We report the density of states near the Fermi level and net spin moment per atom of 9 films that contain boron. Every value results from a calculation with r2SCAN in the unnamed plane-wave code. Before computing these values, we optimize the structures with PBE.

| crystal | crystal structure | film | DOS within 0.2 eV of the Fermi level (states/eV per atom) | net moment per atom (μB) |
|---|---|---|---|---|
| MnFeB8(110) | P2/m | 5.0 Å | 0.14 | 0.077 |
| Ti3BSe2(001) | – | 9 Å, B at the surface | 0.51 | 0.145 |
| TiFeB2(100) | Pmn2_1 | 6.0 Å | 0.59 | 0.377 |
| Mn2WB4(010) | Immm | 6.2 Å | 0.31 | 0.709 |
| Fe3Co2B5(010) | – | 7 Å, Co at the surface | 0.48 | 0.764 |
| FeB(010) | Pnma | 8.8 Å | 0.53 | 0.981 |
| Mn2Fe3B5(010) | – | 7 Å, Mn at the surface | 0.43 | 1.149 |
| FeCo3B2(110) | Fmm2 | 3.6 Å | 0.41 | 1.151 |
| Fe3CoB2(110) | Fmm2 | 5.4 Å | 0.56 | 1.478 |

- Of all entries, Fe3CoB2(110) shows the largest net spin moment per atom, at 1.478 μB, while MnFeB8(110) shows the smallest net spin moment per atom, at 0.077 μB.
- No systematic connection between density of states near the Fermi level and net spin moment per atom appears in these data.
- For the 3 entries that contain cobalt, the average net spin moment per atom comes to 1.131 μB, while the remaining entries average 0.573 μB.